Maximum zone-centre phonon frequency without LO shift and elastic constant C13 of crystals of space group R3m

Using MACE, the maximum zone-centre phonon frequency without LO shift and elastic constant C13 were calculated at the MACE-MPA-0 level for 13 crystals of space group R3m, and the values are summarised in the following table.

| crystal | max. phonon at Γ, no LO shift (cm⁻¹) | C13 (GPa) |
|---|---|---|
| NaAuBrCl | 213.6 | 11 |
| CoNiRu2Si8 | 358.7 | 152 |
| GaBiSbAs | 126.3 | 33 |
| InBSb2 | 459.3 | 57 |
| TiV2Si2C5 | 712.8 | 149 |
| Cd4HgS5 | 273.5 | 35 |
| MgCo4O5 | 501.0 | 96 |
| Al7GaCu4 | 266.8 | 61 |
| GaAuTe2 | 197.4 | 25 |
| Hf4TiCN4 | 523.8 | 171 |
| EuGdO2 | 332.8 | 49 |
| AlGa6As3P4 | 420.5 | 43 |
| Al3Ga2AsN4 | 740.5 | 50 |

The highest maximum zone-centre phonon frequency without LO shift in the table is that of Al3Ga2AsN4 (740.5 cm⁻¹), and the lowest is that of GaBiSbAs (126.3 cm⁻¹). Crystals with a higher maximum zone-centre phonon frequency without LO shift generally have a higher elastic constant C13 as well. This tendency is not without exceptions. Al3Ga2AsN4 has a higher maximum zone-centre phonon frequency without LO shift than CoNiRu2Si8 (740.5 cm⁻¹ against 358.7 cm⁻¹), yet its elastic constant C13 is lower (50 GPa against 152 GPa).